For 12 crystals of space group R3m that contain arsenic, the following table gives the volume per atom and band gap. All values were calculated with MS2, using VASP.

```
crystal   volume per atom (Å³)  band gap (eV)
AlGaAsN                  16.55           0.00
AlInAsN                  17.15           0.00
AlBAs2                   18.17           0.85
GaInAsN                  18.81           0.00
Ga2AsP                   21.21           1.50
AlGaAsP                  21.49           1.70
Al2AsP                   21.62           1.73
AlInAs2                  25.47           0.99
AlGaSbAs                 25.70           0.70
In2AsP                   26.98           0.41
Tl3AsSe3                 28.75           0.63
In2SbAs                  31.42           0.00
```

Along Al2AsP 1.73 eV, Ga2AsP 1.50 eV, In2AsP 0.41 eV, where one element moves down its group while the rest stay the same, the band gap decreases step by step. There is no obvious connection here between volume per atom and band gap. The mean band gap is 0.00 eV for the 3 crystals that contain nitrogen and 0.95 eV for the rest of the table.